Films that contain gallium: ionisation energy, surface energy and minimum direct gap

Below are the ionisation energy, surface energy and minimum direct gap for 9 films that contain gallium. I computed every value with PBEsol in VASP.

| crystal | crystal structure | film | ionisation energy (eV) | surface energy (J/m²) | minimum direct gap (eV) |
|---|---|---|---|---|---|
| GaBiO3(11-20) | R3c | 11.0 Å | 6.5 | 1.0 | 2.4 |
| GaAlP2(11-20) | P3m1 | 11.5 Å | 5.6 | 0.8 | 1.7 |
| AlGa2P3(11-20) | P3m1 | 7.7 Å | 5.5 | 0.9 | 1.5 |
| GaCu2BS4(100) | I-4 | 7.6 Å | 5.4 | 1.1 | 1.2 |
| AlGa2As3(11-20) | P3m1 | 8.0 Å | 5.1 | 0.7 | 1.4 |
| AlGaIn3As5(010) | Cm | 6.3 Å | 5.0 | 0.7 | 0.5 |
| GaAs(110) | zinc blende | 6.0 Å | 5.0 | 0.7 | 0.9 |
| AlGaAsN(11-20) | P3m1 | 8.8 Å | 4.6 | 0.0 | 0.5 |
| ScGaN2(11-20) | R3m | 9.9 Å | 4.3 | 1.4 | 1.8 |

Mean minimum direct gap: 0.8 eV over the 4 crystals that contain arsenic, 1.7 eV over all others. The surface energy and the minimum direct gap tend to rise together in this table, although a few rows break the pattern. GaCu2BS4(100) and GaAlP2(11-20) do not fit the trend: surface energy 1.1 J/m² against 0.8 J/m², yet minimum direct gap 1.2 eV against 1.7 eV, so the minimum direct gap of GaCu2BS4(100) is smaller.